## Defect formation energy and maximum shift of a host atom across point defects in crystals that contain gallium

Here are 12 point defects in crystals that contain gallium. We calculated their defect formation energy and maximum shift of a host atom with MACE-MPA-0, using MACE.

\begin{tabular}{lrrrr}
\hline
crystal & crystal structure & defect & defect formation energy (eV) & max. shift of a host atom (Å) \\
\hline
AlGa4As5 & Imm2 & Ga-on-As antisite (next to 4 Ga), cell of 30 atoms & 1.32 & 0.028 \\
Nb2GaC & P6\_3/mmc & C vacancy, cell of 31 atoms & 2.36 & 0.034 \\
ScGaIn2O6 & R3 & In-on-Sc antisite, cell of 40 atoms & 4.76 & 0.066 \\
GaP & wurtzite & Li interstitial, cell of 37 atoms & -0.03 & 0.118 \\
GaIn4As2P3 & R3m & Ga-on-In antisite (site 1 of 4), cell of 30 atoms & -0.22 & 0.134 \\
GaAs & I-4m2 & Ga interstitial, −3\% biaxial strain in the (001) plane, cell of 33 atoms & 3.13 & 0.148 \\
Y2ScGaN4 & R3m & Y vacancy (site 1 of 2), cell of 31 atoms & 6.50 & 0.154 \\
Ga2CS & P3m1 & Ga vacancy (4-fold site), +2\% biaxial strain in the (0001) plane, cell of 35 atoms & 1.07 & 0.316 \\
Ga6AsP5 & P3m1 & As vacancy, cell of 47 atoms & 2.39 & 0.463 \\
LuGa3 & Cu3Au type & Ga interstitial, cell of 33 atoms & 1.51 & 0.526 \\
ScAl2GaN4 & Pm & Al vacancy (site 2 of 2), cell of 31 atoms & 6.83 & 0.614 \\
Sc2AlGaN4 & I-4 & N interstitial, cell of 33 atoms & 1.77 & 0.631 \\
\hline
\end{tabular}

Compare the defect formation energy with the maximum shift of a host atom. There's no clear pattern in this table. We treat neutral defects only. Atoms are exchanged with the pure elements when we compute the energies.